## Calculated minimum optical phonon frequency and volume per atom for a set of crystals that contain cadmium

We report minimum optical phonon frequency and volume per atom of 12 crystals that contain cadmium, all computed with PBE using GPAW.

| crystal | structure | min. optical phonon at Γ (cm⁻¹) | volume per atom (Å³) |
|---|---|---|---|
| Cd2Hg2TeS3 | P3m1 | 22 | 28.8 |
| MgCd3Te2Se2 | P3m1 | 25 | 32.3 |
| HgCdSe2 | R3m | 28 | 30.2 |
| ZnCd3Se4 | P3m1 | 29 | 28.0 |
| ZnCd3Te4 | P-43m | 36 | 34.1 |
| ZnCdTeSe | R3m | 39 | 29.4 |
| ZnCdSe2 | R3m | 43 | 26.5 |
| MgCdS2 | P3m1 | 64 | 24.5 |
| BaCd2SeC | P3m1 | 68 | 24.3 |
| MgCd2O3 | P-3m1 | 88 | 12.2 |
| MgCd2Ag | Heusler | 92 | 20.0 |
| CdSiN2 | R3m | 117 | 12.5 |

Volume per atom and minimum optical phonon frequency tend to move in opposite directions across the table. One departure: ZnCd3Te4 exceeds Cd2Hg2TeS3 in volume per atom (34.1 Å³ against 28.8 Å³), while its minimum optical phonon frequency of 36 cm⁻¹ is higher than the 22 cm⁻¹ of Cd2Hg2TeS3.